### Calculated band gap, density and volume per atom of crystals of space group C2

Here we summarize PBE calculations in the unnamed plane-wave code of the band gap, density and volume per atom for 14 crystals of space group C2.

```
crystal,band gap (eV),density (g/cm³),volume per atom (Å³)
CsVAs2Te7,0.00,4.314,42.934
SiGe3Sn6Pb2,0.00,5.785,32.835
GaAuGeTe2Se2,0.31,6.151,29.021
Si4Se7S,2.45,3.579,26.955
Si3Ge,0.00,3.394,19.186
HfSi2GeO8,4.38,3.329,18.093
Nb4As3P,0.00,7.533,17.286
Nb5O12,0.00,3.784,16.949
ZrSi2O6,5.16,2.751,16.326
Ta2Si3Ge,0.00,9.433,15.221
Ti3TaSi6Ge2,0.00,5.991,14.745
V5O12,0.00,3.012,14.486
AuB3O6,0.00,4.341,12.446
ScAlIn2N4,1.50,6.391,11.615
```

In this table there is no clear relation between the volume per atom and the density. A useful relation: density equals mean atomic mass over volume per atom. Taking the mass in u and the volume in Å³, one multiplies by 1.6605 to obtain g/cm³. The volume per atom is largest for CsVAs2Te7, with 42.934 Å³, and smallest for ScAlIn2N4, with 11.615 Å³.